Crystals of three elements: effective electron mass, effective hole mass and minimum direct gap

For 11 crystals of three elements, the effective electron mass, effective hole mass and minimum direct gap were calculated with mBJ using VASP 6.6.1, and the results are collected in the following table. The atomic positions and cell shapes were optimized in advance with another method, HSE06. The mean atomic mass is derived from the composition given by the formula, not from any calculation.

```
crystal           mean atomic mass (u)  electron mass (mₑ)  hole mass (mₑ)  minimum direct gap (eV)
AlAgTe2 (I-42d)                   97.5                0.18            0.46                      2.0
Al5Sb3Te3 (Pmm2)                  80.3                0.24            0.82                      1.4
Mg5HgO6 (P-6m2)                   34.8                0.34            0.55                      0.9
B2SbAs (P-4m2)                    54.6                0.36            0.26                      1.0
ZnSiN2 (Pna2_1)                   30.4                0.37            1.35                      4.8
CaSn2O5 (C2/c)                    44.7                0.41            2.59                      3.4
CaGe2O5 (C2/c)                    33.2                0.43            3.27                      4.8
MgWN2 (P6_3/mmc)                  59.0                0.49            0.41                      2.0
Ca6SeS5 (P-62m)                   40.0                0.61            0.64                      3.6
ScAuO2 (R-3m)                     68.5                0.69            0.49                      2.6
MgCN2 (R-3m)                      16.1                1.00            1.33                      6.2
```

In general, the minimum direct gap is larger where the effective hole mass is larger, with some exceptions. A case that does not fit is that of Al5Sb3Te3 and ScAuO2. The effective hole mass is 0.82 mₑ for Al5Sb3Te3 and 0.49 mₑ for ScAuO2, and the minimum direct gap is 1.4 eV and 2.6 eV, so the crystal with the larger effective hole mass here has the smaller minimum direct gap.